Crystals of two elements: density and volume per atom

This table holds calculated values of the density and volume per atom for 14 crystals of two elements, obtained with MACE-MPA-0 in MACE 0.3.16. We take the mean atomic mass directly from the formula rather than from the calculations.

| crystal | structure | mean atomic mass (u) | density (g/cm³) | volume per atom (Å³) |
|---|---|---|---|---|
| CO2 | Ima2 | 14.67 | 2.54 | 9.59 |
| MnFe2 | P-3m1 | 55.54 | 8.19 | 11.26 |
| CaGe2 | P6_3mc | 61.78 | 4.33 | 23.71 |
| SiGe11 | P3m1 | 68.92 | 4.96 | 23.09 |
| CuAg | C2/m | 85.71 | 9.42 | 15.11 |
| NaSn3 | Cu3Au type | 94.78 | 5.92 | 26.57 |
| CrSb2 | I4/mcm | 98.51 | 7.81 | 20.95 |
| YbSi | Cmcm | 100.57 | 7.36 | 22.70 |
| AgRu3 | Cmmm | 102.77 | 11.71 | 14.57 |
| W6C5 | C2/m | 105.74 | 15.64 | 11.23 |
| OsSi | P2_13 | 109.16 | 13.47 | 13.45 |
| TiTa | I4_1/amd | 114.41 | 10.91 | 17.41 |
| NiPt | R-3m | 126.89 | 15.49 | 13.60 |
| BiTe | rock salt | 168.29 | 8.13 | 34.39 |

The density ranges from 2.54 g/cm³ for CO2 to 15.64 g/cm³ for W6C5. Crystals with a higher density tend to have a higher mean atomic mass as well, though the relation is not strict. MnFe2 and NaSn3 go against this tendency: MnFe2 has the higher density (8.19 g/cm³ against 5.92 g/cm³), yet its mean atomic mass is lower (55.54 u against 94.78 u). Density equals mean atomic mass over volume per atom. For NaSn3 the volume term is 26.57 Å³, for MnFe2 it is 11.26 Å³, and this larger volume makes NaSn3 the less dense crystal despite its heavier atoms. With 8.19 g/cm³ and 8.13 g/cm³, the density of MnFe2 and BiTe is almost equal, while the mean atomic mass is 55.54 u for MnFe2 and 168.29 u for BiTe.